Using r2SCAN in the unnamed plane-wave code, we calculated the basal-plane product of resistivity and mean free path and density of 9 crystals that contain titanium, which the table below summarizes.

```
crystal   structure  basal-plane product of resistivity and mean free path (×10⁻¹⁶ Ω m²)  density (g/cm³)
TiTaRhRu       P4mm                                                                9.314           11.886
TiTa2CN2      P-6m2                                                                7.554           11.660
Ti2TaRu3     P4/mmm                                                               14.176           10.822
TiTaAg2       P-6m2                                                               10.784           10.701
TiTaN        P4/nmm                                                               14.075           10.675
TiTaSi       P4/nmm                                                               12.052            8.609
TiAg          P-3m1                                                               20.689            7.464
TiGeSb       P4/nmm                                                               12.776            7.129
Zr2TiN3      I4/mmm                                                                6.307            6.643
```

The highest density in the set belongs to TiTaRhRu, at 11.886 g/cm³, while Zr2TiN3 has the lowest density, at 6.643 g/cm³. Across these crystals, the density does not follow the basal-plane product of resistivity and mean free path in any clear way. Averaged over the 6 crystals that contain tantalum, the density is 10.726 g/cm³, against 7.079 g/cm³ for the other crystals.